# Crystals of space group R3m compared by density, elastic constant C13 and bulk modulus

This table gives the density, elastic constant C13 and bulk modulus of 7 crystals of space group R3m. The figures were calculated, using r2SCAN within VASP.

| crystal | density (g/cm³) | C13 (GPa) | bulk modulus (GPa) |
|---|---|---|---|
| AlHgSbSe | 6.040 | 31 | 50 |
| Si6SnPb | 4.319 | 35 | 74 |
| RbClO3 | 3.277 | 15 | 22 |
| Al2SbAs | 3.984 | 32 | 64 |
| GaHgSbS | 6.383 | 31 | 52 |
| MgHg3Se2S2 | 6.528 | 39 | 54 |
| RbBrO3 | 3.962 | 15 | 23 |

As a general trend, a crystal with a higher elastic constant C13 tends to have a higher density too. One case running against this is Si6SnPb, whose elastic constant C13 (35 GPa) exceeds that of GaHgSbS (31 GPa) while its density (4.319 g/cm³) is lower than that of GaHgSbS (6.383 g/cm³). The density ranges from 3.277 g/cm³ for RbClO3 up to 6.528 g/cm³ for MgHg3Se2S2.